# Calculated ionisation energy and mean nearest-neighbour distance of single layers

GPAW calculations with SCAN supplied the ionisation energy and mean nearest-neighbour distance of the 8 single layers tabulated below.

<table>
<tr><th>crystal</th><th>ionisation energy (eV)</th><th>mean nearest-neighbour distance (Å)</th></tr>
<tr><td>Bi2Te3</td><td>5.5</td><td>3.089</td></tr>
<tr><td>Sb2S3</td><td>6.1</td><td>2.710</td></tr>
<tr><td>WTe2</td><td>4.8</td><td>2.703</td></tr>
<tr><td>GaTe</td><td>5.5</td><td>2.545</td></tr>
<tr><td>MoSe2</td><td>5.6</td><td>2.523</td></tr>
<tr><td>GaSe</td><td>6.0</td><td>2.449</td></tr>
<tr><td>PtS2</td><td>6.7</td><td>2.376</td></tr>
<tr><td>GaS</td><td>6.5</td><td>2.343</td></tr>
</table>

- In this set the ionisation energy is highest for PtS2 (6.7 eV) and lowest for WTe2 (4.8 eV).
- In most cases, a crystal whose mean nearest-neighbour distance is larger has a lower ionisation energy.
- Compared with GaTe, Sb2S3 has a larger mean nearest-neighbour distance, 2.710 Å against 2.545 Å. Even so, its ionisation energy of 6.1 eV is higher than that of GaTe, 5.5 eV.
- Split by whether they contain sulfur, the crystals give mean ionisation energies of 6.4 eV for the 3 that do and 5.5 eV for the others.
- Close in mean nearest-neighbour distance at 2.710 Å and 2.703 Å, Sb2S3 and WTe2 stand well apart in ionisation energy, at 6.1 eV and 4.8 eV.